### Crystals of four elements: density and volume per atom

The table holds calculated density and volume per atom. It covers 13 crystals of four elements. The method is LDA, and the program is VASP. The column of mean atomic mass comes from the chemical formula alone.

| crystal | structure | density (g/cm³) | mean atomic mass (u) | volume per atom (Å³) |
|---|---|---|---|---|
| TaNbW2Mo2 | Amm2 | 14.54 | 138.9 | 15.9 |
| NaHf2BiO6 | Fm-3m | 8.64 | 68.5 | 13.2 |
| TaGaCd2Bi4 | Pmm2 | 8.16 | 163.9 | 33.4 |
| GaInBiAs | P3m1 | 6.71 | 117.1 | 29.0 |
| LaAgSeO | P3m1 | 6.38 | 85.4 | 22.3 |
| GaInAg2Te4 | Ama2 | 6.15 | 113.8 | 30.7 |
| Zn2AlInO5 | P6_3/mmc | 5.87 | 39.2 | 11.1 |
| AlIn3As3N | P3m1 | 5.55 | 76.3 | 22.8 |
| TiTaNbAl9 | Cm | 5.11 | 47.0 | 15.3 |
| GeSnSeS3 | P3m1 | 4.86 | 61.1 | 20.9 |
| YScAl2N4 | I-4m2 | 4.76 | 30.5 | 10.6 |
| Si6GeSn2C7 | P3m1 | 4.64 | 35.2 | 12.6 |
| YAlGa2P4 | Pm | 3.56 | 47.4 | 22.1 |

The density ranges from 3.56 g/cm³ for YAlGa2P4 to 14.54 g/cm³ for TaNbW2Mo2. Crystals with a higher mean atomic mass mostly have a higher density as well. GaInAg2Te4 and NaHf2BiO6 are one exception to this. The mean atomic mass of GaInAg2Te4 is higher (113.8 u against 68.5 u). Its density is lower (6.15 g/cm³ against 8.64 g/cm³). GaInAg2Te4 is less dense than NaHf2BiO6 despite heavier atoms. The reason is volume. Each atom of GaInAg2Te4 occupies 30.7 Å³, and each atom of NaHf2BiO6 occupies 13.2 Å³.

Expect small errors from LDA. Volumes come out slightly small, and densities slightly high. The data do not establish that all of these crystals can be made. A number of them have only been calculated.